## Phonon-limited resistivity at 300 K, minimum optical phonon frequency and maximum zone-centre phonon frequency without LO shift for a set of crystals of four elements

Here you find 15 crystals of four elements. For each of them, the phonon-limited resistivity at 300 K, minimum optical phonon frequency and maximum zone-centre phonon frequency without LO shift were calculated with PBEsol in the unnamed plane-wave code, and the table shows the results.

```
crystal     structure  resistivity from phonons at 300 K (μΩ cm)  min. optical phonon at Γ (cm⁻¹)  max. phonon at Γ, no LO shift (cm⁻¹)
TiTaNb2C4      P4/mmm                                      15.90                            179.6                                   618
Zr3HfCN3        Pm-3m                                      13.10                            168.2                                   556
ZrHfCO           P3m1                                      43.02                            158.3                                   638
HfTi3CN3         P4mm                                      26.57                            137.3                                   639
WMoSi2Ge2      P4/mmm                                      17.53                            135.8                                   421
Al4CoNi2Ir       Pmmm                                      11.06                            126.7                                   438
ZrHfTi2N4      P4/mmm                                      20.36                            119.8                                   635
HfNb2VN4        P-6m2                                      29.85                            110.6                                   671
VW3CN3           P3m1                                      37.75                             92.7                                   703
HfPtRuSi2       I-4m2                                      21.77                             83.8                                   574
BaAl2AuGe        I4mm                                      26.12                             83.2                                   281
NiAuSnSb         P3m1                                      11.82                             78.2                                   216
TiAlMo2C2    P6_3/mmc                                      44.34                             69.8                                   726
NbRuMoC         P-6m2                                      35.96                             59.0                                   670
CuAgRhIr         P3m1                                      12.10                             57.5                                   243
```

- On the whole, the maximum zone-centre phonon frequency without LO shift rises with the phonon-limited resistivity at 300 K: where the phonon-limited resistivity at 300 K is higher, the maximum zone-centre phonon frequency without LO shift is mostly higher too.
- One exception is BaAl2AuGe, whose phonon-limited resistivity at 300 K of 26.12 μΩ cm is higher than the 15.90 μΩ cm of TiTaNb2C4, whilst its maximum zone-centre phonon frequency without LO shift, 281 cm⁻¹, is lower than 618 cm⁻¹.
- A close phonon-limited resistivity at 300 K does not mean a close maximum zone-centre phonon frequency without LO shift. For HfTi3CN3, the phonon-limited resistivity at 300 K is 26.57 μΩ cm and the maximum zone-centre phonon frequency without LO shift 639 cm⁻¹, for BaAl2AuGe the phonon-limited resistivity at 300 K is 26.12 μΩ cm and the maximum zone-centre phonon frequency without LO shift 281 cm⁻¹.
- Among the crystals in the table, 7 contain carbon. Their mean phonon-limited resistivity at 300 K is 30.95 μΩ cm, compared with 18.83 μΩ cm for all others.
- With 44.34 μΩ cm, the phonon-limited resistivity at 300 K of TiAlMo2C2 is the highest in this table. The phonon-limited resistivity at 300 K of Al4CoNi2Ir, 11.06 μΩ cm, is the lowest.